# Progress table: outward shift of the neighbours, maximum shift of a host atom and defect formation energy of point defects in crystals that contain nitrogen

In this round I calculated outward shift of the neighbours, maximum shift of a host atom and defect formation energy for 10 point defects in crystals that contain nitrogen using MACE 0.3.16 with MACE-MPA-0, and I list the values here.

```
crystal   crystal structure                                               defect  mean outward shift of neighbours (Å)  max. shift of a host atom (Å)  defect formation energy (eV)
TaMoN2                 P3m1    Mo-on-Ta antisite (site 2 of 2), cell of 32 atoms                                  0.00                           0.04                          1.27
ScAlN2               P4/mmm  N vacancy (next to 4 Al and 2 Sc), cell of 31 atoms                                  0.12                           0.46                          1.36
InAlN2                I-42d                         In vacancy, cell of 31 atoms                                  0.17                           0.19                          5.41
Ta4NbN5               P-6m2    Nb-on-Ta antisite (site 2 of 2), cell of 40 atoms                                  0.02                           0.02                          0.02
Ta2NbN3                 R32                         Ta vacancy, cell of 23 atoms                                  0.08                           0.11                          2.21
YSc2AlN4                R3m   N vacancy (next to 3 Sc and 3 Y), cell of 31 atoms                                  0.07                           0.09                          3.39
SiGeSnN4               Imma                         Sn vacancy, cell of 27 atoms                                  0.22                           0.49                          5.11
TiPN3                  Amm2                          P vacancy, cell of 29 atoms                                  0.11                           1.19                          3.74
SiGeN2O                  Cm           O vacancy (next to 2 Ge), cell of 29 atoms                                 −0.25                           0.29                          3.69
ScHf6N8               Fm-3m                  Sc-on-Hf antisite, cell of 30 atoms                                  0.02                           0.03                         −0.16
```

The In vacancy in InAlN2 comes out with the highest defect formation energy in the table, 5.41 eV, while the lowest defect formation energy, −0.16 eV, belongs to the Sc-on-Hf antisite in ScHf6N8. I see a general tendency for a larger maximum shift of a host atom to go with a higher defect formation energy.

I note an exception in the N vacancy in ScAlN2 compared with the In vacancy in InAlN2: its maximum shift of a host atom is larger (0.46 Å versus 0.19 Å), while its defect formation energy is lower (1.36 eV versus 5.41 eV). Averaged over the 3 crystals that contain tantalum, the defect formation energy is 1.17 eV. For the rest it is 3.22 eV. The defects are neutral, and their energies are for atoms exchanged with the pure elements.